What follows are the calculated formation energy and band gap of 16 crystals of space group Ima2. The method was PBE, and the program was VASP 6.6.1. The calculations did not produce the mean atomic mass. It follows from the formula of each crystal.

| crystal | formation energy (eV/atom) | band gap (eV) | mean atomic mass (u) |
|---|---|---|---|
| HfSiO4 | -3.02 | 4.49 | 45.10 |
| Ca2Ga2O5 | -2.38 | 2.17 | 33.29 |
| Ba2ZnBiAs | -0.84 | 0.42 | 124.79 |
| Ba2ZnBiSb | -0.81 | 0.19 | 134.16 |
| K2Zn3P2Cl2 | -0.80 | 2.22 | 45.24 |
| K2Zn3P2I2 | -0.65 | 2.29 | 65.56 |
| Cd2SeS | -0.62 | 0.67 | 83.96 |
| Mo2TeS3 | -0.51 | 0.00 | 69.28 |
| AlInAs2 | -0.34 | 0.47 | 72.91 |
| Al2SbP | -0.32 | 0.29 | 51.67 |
| CoNiB | -0.23 | 0.00 | 42.81 |
| Ga2SbAs | -0.22 | 0.00 | 84.03 |
| GaInN2 | -0.12 | 0.17 | 53.14 |
| AlGaBiP | -0.11 | 0.00 | 84.16 |
| Ge2TeS3 | -0.06 | 0.00 | 61.51 |
| MgSnSb2 | -0.05 | 0.00 | 96.63 |

Crystals with a higher formation energy tend to have a smaller band gap. Compare GaInN2 with Mo2TeS3. The formation energy is -0.12 eV/atom for GaInN2 and -0.51 eV/atom for Mo2TeS3. The band gap is 0.17 eV for GaInN2 and 0.00 eV for Mo2TeS3. So GaInN2 has the higher formation energy but the larger band gap. Ba2ZnBiSb and K2Zn3P2Cl2 have nearly the same formation energy, -0.81 eV/atom and -0.80 eV/atom. Their band gap differs clearly, 0.19 eV against 2.22 eV.